Here we have 8 crystals of space group Pm, and the table gives their mean nearest-neighbour distance and minimum direct gap as we calculate them with PBEsol in VASP.

```
crystal    mean nearest-neighbour distance (Å)  minimum direct gap (eV)
ZrSi4GeN8                               1.7706                    2.632
AlB3N4                                  1.5418                    3.534
AlIn7AsP7                               2.5016                    0.581
YAl2BN4                                 1.7096                    2.089
AlGa3O6                                 1.9152                    2.277
Ga5In3P8                                2.3868                    1.049
TaNbAs2O8                               1.9050                    1.941
Ti3SiO8                                 1.7692                    2.888
```

If we scan the mean nearest-neighbour distance column, AlIn7AsP7 comes out on top and AlB3N4 ends up at the bottom. When the minimum direct gap goes up, the mean nearest-neighbour distance mostly goes down. Not every pair follows it. ZrSi4GeN8 has a minimum direct gap of 2.632 eV and YAl2BN4 one of 2.089 eV, but the mean nearest-neighbour distance of ZrSi4GeN8 is 1.7706 Å, which is larger than the 1.7096 Å of YAl2BN4.